This table holds the maximum zone-centre phonon frequency without LO shift and degree of spin polarisation near the Fermi level of 6 crystals that contain platinum, calculated with PBE in VASP.

```
crystal                max. phonon at Γ, no LO shift (cm⁻¹)  degree of spin polarisation (%)
MnPtSb (half-Heusler)                                 167.9                             65.2
MnCoPdPt (P4mm)                                       230.2                             14.6
FeNi2Pt (Pmmm)                                        236.1                             60.5
CoPt (CsCl type)                                      195.4                             86.5
Co2NiPt (Pmmm)                                        237.8                             72.2
Fe2Co2NiPt (P4/mmm)                                   276.6                             65.6
```

Of all entries, CoPt comes out with the highest degree of spin polarisation near the Fermi level (86.5 %). The lowest degree of spin polarisation near the Fermi level is that of MnCoPdPt, at 14.6 %. In this set, knowing the degree of spin polarisation near the Fermi level of a crystal tells me little about its maximum zone-centre phonon frequency without LO shift. MnPtSb and Fe2Co2NiPt have nearly the same degree of spin polarisation near the Fermi level (65.2 % and 65.6 %) but clearly different maximum zone-centre phonon frequencies without LO shift: 167.9 cm⁻¹ and 276.6 cm⁻¹.